**Volume per atom, maximum atomic spin moment and formation energy of crystals that contain germanium**

Table 1 gives calculated values of volume per atom, maximum atomic spin moment and formation energy for 14 crystals that contain germanium. The calculations used PBE+U and were run in VASP 6.6.1. The column of mean atomic masses is derived from the formulas, not from the calculations.

```
crystal        structure  volume per atom (Å³)  max. spin moment of an atom (μB)  formation energy (eV/atom)  mean atomic mass (u)
BaNiGeO4      P2_12_12_1                  15.5                              1.77                      -2.223                    48
Gd2Co3Ge5           Ibam                  16.7                              6.90                      -0.564                    85
Mn2Ge2O7            C2/m                  12.6                              3.92                      -1.990                    33
EuMn6SiGe5          Cmcm                  14.6                              6.71                      -0.221                    67
EuFe2Co2Ge2         Pnnm                  15.2                              6.71                      -0.188                    75
Rb2MnGe2O6        C222_1                  17.8                              4.57                      -2.149                    42
Ni5Ag2Ge4O14         P-1                  13.0                              1.80                      -1.475                    41
EuNi8Ge3            C2/c                  13.3                              6.66                      -0.312                    70
Eu3Pd4Si2Ge2        Immm                  21.5                              6.72                      -0.726                    98
Ba3FeGe5O14           P1                  15.1                              3.75                      -2.477                    46
Eu2GeSe4            P2_1                  29.4                              6.74                      -1.536                    99
GdGaRu6Ge5          P6mm                  16.0                              6.89                      -0.258                    92
Eu2ZnGe2O7       P-42_1m                  15.4                              6.74                      -2.565                    52
GdPtGe              Pnma                  20.2                              6.91                      -1.073                   142
```

In most cases, a higher mean atomic mass goes with a larger maximum atomic spin moment. A counterexample is found in BaNiGeO4 and Mn2Ge2O7. With 48 u against 33 u, BaNiGeO4 has the higher mean atomic mass. With 1.77 μB against 3.92 μB, its maximum atomic spin moment is still smaller than that of Mn2Ge2O7. The maximum atomic spin moment ranges from 1.77 μB for BaNiGeO4 to 6.91 μB for GdPtGe. A mean maximum atomic spin moment of 3.76 μB is found for the 6 crystals that contain oxygen. The other crystals give a mean of 6.78 μB.